The table lists the density of states near the Fermi level and outward shift of the neighbours of 8 point defects in crystals that contain tantalum, calculated with PBEsol in the unnamed plane-wave code.

```
crystal,crystal structure,defect,DOS within 0.4 eV of the Fermi level (states/eV per atom),mean outward shift of neighbours (Å)
HfTa2NbC4,C2/m,"C vacancy (next to 1 Hf, 2 Nb and 3 Ta), cell of 31 atoms",0.31,0.09
TaAsP,C2/m,"As-on-Ta antisite, cell of 36 atoms",0.24,0.08
TaNb3VN5,P3m1,"Nb vacancy (site 1 of 3), cell of 39 atoms",0.25,0.07
TiTaNb2C4,P4mm,"Ti vacancy, cell of 31 atoms",0.29,0.06
Hf2Ta3NbC6,Pm,"Hf-on-Ta antisite (site 3 of 3), cell of 24 atoms",0.27,0.03
TiTaRu2,P4/mmm,"Ta vacancy, cell of 31 atoms",0.46,-0.02
Ta7Nb9,Pm-3m,"Ta vacancy (site 2 of 3), cell of 31 atoms",1.21,-0.15
Ta3Nb,Fm-3m,"Ta vacancy (next to 4 Nb and 4 Ta), cell of 31 atoms",1.18,-0.15
```

In general, the density of states near the Fermi level is lower where the outward shift of the neighbours is larger, although the trend is not strict. The tendency does not hold for the C vacancy in HfTa2NbC4 and the Nb vacancy in TaNb3VN5. Although the C vacancy in HfTa2NbC4 has a larger outward shift of the neighbours (0.09 Å, against 0.07 Å for the Nb vacancy in TaNb3VN5), its density of states near the Fermi level of 0.31 states/eV per atom is higher than the 0.25 states/eV per atom of the Nb vacancy in TaNb3VN5. Averaged over the 3 crystals that contain carbon, the outward shift of the neighbours is 0.06 Å. For the remaining crystals the mean is -0.03 Å.